Results for crystals that contain phosphorus: bulk moduli

For 8 crystals that contain phosphorus we calculated bulk moduli with r2SCAN, using the unnamed code, and collected the results in the table. The mean atomic mass is not a result of the calculations. It follows directly from the formula.

```
crystal  structure  mean atomic mass (u)  bulk modulus (GPa)
GaP           R-3m                    50                  80
NbP2          C2/m                    52                 159
ZnSnP2       I-42d                    62                  73
InGaP2         R3m                    62                  75
NbP         I4_1md                    62                 194
MoP          P-6m2                    63                 226
WP2           C2/m                    82                 196
WP2         Cmc2_1                    82                 197
```

MoP tops the table in bulk modulus with 226 GPa, while ZnSnP2 comes last with 73 GPa. Crystals with a higher mean atomic mass mostly have a higher bulk modulus as well. ZnSnP2 and GaP go against this. The mean atomic mass is 62 u for ZnSnP2 and 50 u for GaP, while the bulk modulus is 73 GPa for ZnSnP2 and 80 GPa for GaP, so ZnSnP2 has the lower bulk modulus despite its higher mean atomic mass.